The table lists the minimum optical phonon frequency and mean nearest-neighbour distance of 6 crystals of three elements, calculated with optB86b-vdW in VASP 6.6.1.

| crystal | min. optical phonon at Γ (cm⁻¹) | mean nearest-neighbour distance (Å) |
|---|---|---|
| AgWO3 (cubic perovskite) | 84 | 2.12 |
| Ca2SiO4 (I4/mmm) | 198 | 1.95 |
| In2TeSe (R3m) | 33 | 2.77 |
| NiPt2Sn (P4/mmm) | 73 | 2.78 |
| YScN2 (P4/mmm) | −144 | 2.35 |
| Al2CS (R3m) | 146 | 2.04 |

In this table, the mean nearest-neighbour distance tends to fall as the minimum optical phonon frequency rises. NiPt2Sn has a higher minimum optical phonon frequency than YScN2 (73 cm⁻¹ against −144 cm⁻¹), yet its mean nearest-neighbour distance is larger: 2.78 Å against 2.35 Å. The largest mean nearest-neighbour distance in the table belongs to NiPt2Sn (2.78 Å), the smallest to Ca2SiO4 (1.95 Å). In this table, imaginary phonon frequencies are listed as negative numbers. Any such entry shows that the structure is unstable in its current form.